**Results for the maximum atomic spin moment, change in volume per atom and distance to the site's neighbours of point defects in crystals that contain nickel**

For 13 point defects in crystals that contain nickel, the maximum atomic spin moment, change in volume per atom and distance to the site's neighbours were computed at the PBE level with VASP 6.6.1. The values are given in the table.

| crystal | crystal structure | defect | max. spin moment of an atom (μB) | change in volume (%) | mean distance to neighbours (Å) |
|---|---|---|---|---|---|
| ZrNi5 | F-43m | V-doped, cell of 24 atoms | 0.01 | -2.225 | 2.733 |
| AlNiCuRu | F-43m | Pd-doped, cell of 32 atoms | 0.50 | 1.292 | 2.634 |
| MgNi2O4 | I4_1/a | Ag-doped, cell of 28 atoms | 0.69 | 1.881 | 2.144 |
| Al2CoNi | P2/m | 12.5% Cu | 0.71 | 0.454 | 2.632 |
| CdNiS2 | P3m1 | 25% Ga | 0.84 | -3.169 | 2.319 |
| AlNi2SbO6 | R3 | Zn-doped, cell of 40 atoms | 1.49 | 1.131 | 2.113 |
| FeCo2Ni | P4/mmm | 12.5% Zn | 2.67 | 0.688 | 2.534 |
| FeCo3Ni3Pt | P4mm | 16.7% Cu, −1.5% biaxial strain in the (001) plane | 2.75 | 0.175 | 2.521 |
| FeNi3 | Cu3Au type | 25% Zn | 2.84 | 0.531 | 2.531 |
| MnNiO3 | R-3 | 25% Mg | 2.90 | -0.750 | 2.068 |
| MnFeNi2 | P4/mmm | 25% Cu | 3.33 | 0.920 | 2.584 |
| Ni5Cu3 | I4/mmm | 16.7% Mn | 3.34 | 0.804 | 2.519 |
| MnNiSb | half-Heusler | Zn-doped, cell of 24 atoms | 3.83 | 3.127 | 2.688 |

Within this set of crystals, the maximum atomic spin moment showed no clear dependence on the change in volume per atom. The mean maximum atomic spin moment was 3.35 μB among the 3 crystals that contain manganese and 1.58 μB among the others.